**How crystals that contain tin compare in transverse speed of sound, density and bulk modulus**

For 10 crystals that contain tin, we calculate the transverse speed of sound, density and bulk modulus with r2SCAN, running the calculations in the unnamed plane-wave code, and collect the results in the table below.

| crystal | structure | transverse speed of sound (km/s) | density (g/cm³) | bulk modulus (GPa) |
|---|---|---|---|---|
| IrSn | P6/mmm | 2.57 | 13.038 | 174 |
| SiSn | NiAs type | 2.21 | 5.418 | 68 |
| Ag2HgSnTe3S | Cc | 1.43 | 6.267 | 43 |
| ZnAg2SnS4 | I-4 | 1.89 | 4.770 | 62 |
| BaSrTiSnO6 | I-4 | 4.05 | 6.211 | 171 |
| Si6Ge2Sn3C | P3 | 3.59 | 4.367 | 82 |
| GeSnO4 | P-42_1m | 4.22 | 6.633 | 224 |
| SnSO | P2_13 | 1.91 | 5.890 | 115 |
| SiSn | zinc blende | 3.06 | 4.475 | 63 |
| Ge2SnO6 | C2 | 1.89 | 4.515 | 32 |

The highest transverse speed of sound belongs to GeSnO4 (4.22 km/s) and the lowest to Ag2HgSnTe3S (1.43 km/s). Crystals with a higher bulk modulus mostly have a higher transverse speed of sound as well. Compare SnSO with SiSn (zinc blende). The bulk modulus is higher for SnSO, 115 GPa against 63 GPa, and still the transverse speed of sound of SnSO is lower: 1.91 km/s against 3.06 km/s.